This table holds the minimum direct gap, formation energy and mean nearest-neighbour distance for 12 crystals that contain tin. None of it is measured: the numbers were computed with PBE+D3(BJ), using GPAW.

```
crystal     structure  minimum direct gap (eV)  formation energy (eV/atom)  mean nearest-neighbour distance (Å)
GeSnS4         I4_1/a                    1.123                     −0.4295                                 2.28
Mo3SnSe2S6       P3m1                    0.759                     −0.6753                                 2.47
SnPBr            P3m1                    1.118                     −0.2674                                 2.70
PtSnSe2S2        P2/m                    0.594                     −0.4591                                 2.48
CdSnO2           Pmm2                    0.326                     −1.0184                                 2.21
ZnSnS3            R-3                    1.275                     −0.5926                                 2.33
Sn3PbO4          Amm2                    1.565                     −1.3042                                 2.22
PtSn2Se4S2         Cm                    0.890                     −0.4243                                 2.55
SnSeS              P1                    0.975                     −0.4615                                 2.62
SnO2           P6_3mc                    1.684                     −1.5724                                 2.11
MgSnO2           Pmm2                    1.479                     −1.7918                                 2.05
Ti3SnN4Cl4       Cmm2                    1.272                     −1.2273                                 2.15
```

There is a rough trend in the table: a larger mean nearest-neighbour distance mostly comes with a higher formation energy. An exception to watch for is Mo3SnSe2S6. Its mean nearest-neighbour distance of 2.47 Å is above the 2.28 Å of GeSnS4, and still its formation energy (−0.6753 eV/atom) is lower than that of GeSnS4 (−0.4295 eV/atom). The largest mean nearest-neighbour distance belongs to SnPBr, with 2.70 Å, and the smallest mean nearest-neighbour distance to MgSnO2, with 2.05 Å. Whether all of these crystals can be made is not something these calculations reveal. Some of them exist only on paper.